**Table of density and band gap for crystals that contain scandium**

Calculations with PBE in CP2K 2026.2 supplied the density and band gap shown below for 10 crystals that contain scandium.

```
crystal      structure  density (g/cm³)  band gap (eV)
Sc3Cd         P6_3/mmc              4.4           0.00
Sc2TaNbO8           P2              5.7           3.60
ScGaO3              Cm              4.4           2.69
YSc2GaN4          P2/m              5.2           0.55
Sc2Sb2Te5Se         Pm              5.5           0.82
CaScGaN2           R3m              4.2           1.71
ScTaAlAs            Pm              7.7           0.00
YScGaN3           Imm2              5.6           0.98
La2ScAl3O9        Cmmm              5.7           2.13
LaSc2S4I        P4/mmm              3.2           0.61
```

In this table the highest density belongs to ScTaAlAs (7.7 g/cm³) and the lowest to LaSc2S4I (3.2 g/cm³). Across the table, the density does not follow the band gap in any evident way.

Calculations with PBE generally overestimate volumes by a small margin, so the densities are slightly underestimated.